I calculated the elastic constant C33 and elastic constant C11 of 16 crystals of space group R-3m with SevenNet-0 in SevenNet 0.13.0, and the results are in the table below.

| crystal | C33 (GPa) | C11 (GPa) |
|---|---|---|
| RbKSn2O3 | 27.1 | 63.98 |
| In2TeO | 58.5 | 27.95 |
| NaPd4Sb2 | 58.8 | 134.96 |
| AgHF2 | 59.9 | 36.76 |
| AgSbF4 | 75.5 | 103.06 |
| InAg3O2 | 94.5 | 60.77 |
| Mg6As3P | 104.8 | 94.12 |
| CdPtF6 | 130.8 | 26.20 |
| Zr3Mo2 | 158.8 | 132.01 |
| Al4NiAg3 | 215.1 | 133.25 |
| CoPdRu2Si8 | 215.3 | 146.90 |
| Al4Ni2RhRu | 269.2 | 246.30 |
| Al2Fe5 | 297.6 | 222.15 |
| Zr2SeN | 301.7 | 223.40 |
| Ni3Ir | 432.6 | 391.30 |
| Fe2NiRu | 445.5 | 273.11 |

There is a general tendency for the elastic constant C11 and the elastic constant C33 to rise together, though not in every case. This does not hold for NaPd4Sb2 and CdPtF6. Although NaPd4Sb2 has a higher elastic constant C11, 134.96 GPa against 26.20 GPa, its elastic constant C33 of 58.8 GPa is lower than the 130.8 GPa of CdPtF6. For the 4 crystals that contain nickel, the average elastic constant C11 is 260.99 GPa. For all the others it is 106.02 GPa. The elastic constant C11 ranges from 26.20 GPa for CdPtF6 to 391.30 GPa for Ni3Ir.